### Calculated volume per atom and density for crystals that contain nitrogen

Here are calculated volume per atom and density for 13 crystals that contain nitrogen. The calculations were done with r2SCAN in the unnamed plane-wave code. The mean atomic mass needs no calculation and follows directly from each formula. Not every crystal here is known to be makeable. Calculations like these don't answer that question, and some of the crystals exist only on paper.

```
crystal	volume per atom (Å³)	mean atomic mass (u)	density (g/cm³)
W3Mo5N8 (Pmm2)	10.026	71.46	11.8
TaWN2 (Pmm2)	10.464	98.20	15.6
TaN (NiAs type)	10.595	97.48	15.3
NbWCN (P3m1)	10.695	75.69	11.8
ZnSiN2 (P2_1/c)	10.819	30.37	4.7
HfTaN2 (Amm2)	11.067	96.86	14.5
Sc4AlGaIn4N10 (Pm)	11.374	43.79	6.4
YSc2In2N5 (Imm2)	12.566	47.85	6.3
YScN2 (C2)	13.053	40.47	5.1
MgSnN2 (R3m)	14.062	42.76	5.0
In2B2SbAsN2 (R3m)	16.136	59.49	6.1
AlIn3P2N2 (Amm2)	18.752	57.68	5.1
Ba3BiN (P6_3/mmc)	34.357	127.00	6.1
```

Of all entries, TaWN2 has the highest density, at 15.6 g/cm³, and ZnSiN2 has the lowest, at 4.7 g/cm³. Where the mean atomic mass is higher, the density is usually higher too. One exception is Ba3BiN: its mean atomic mass is higher than that of W3Mo5N8 (127.00 u against 71.46 u), yet its density is lower (6.1 g/cm³ against 11.8 g/cm³). Although the atoms of Ba3BiN are heavier than those of W3Mo5N8, Ba3BiN has the lower density, because its volume per atom is larger (34.357 Å³ against 10.026 Å³). Since density is mean atomic mass divided by volume per atom, this fully accounts for it. In2B2SbAsN2 and Sc4AlGaIn4N10 likewise do not fit. Of the two, In2B2SbAsN2 has the higher mean atomic mass, 59.49 u as opposed to 43.79 u, yet I get a density of 6.1 g/cm³ for In2B2SbAsN2, which is lower than the 6.4 g/cm³ of Sc4AlGaIn4N10. In2B2SbAsN2 is less dense than Sc4AlGaIn4N10 even though its atoms are heavier. The reason is that they take up more room, with a volume per atom of 16.136 Å³ against 11.374 Å³. Density is mean atomic mass over volume per atom, so the larger volume outweighs the extra mass. For the crystals that contain tantalum, 3 in all, the density averages 15.1 g/cm³. For the remaining ones it averages 6.8 g/cm³.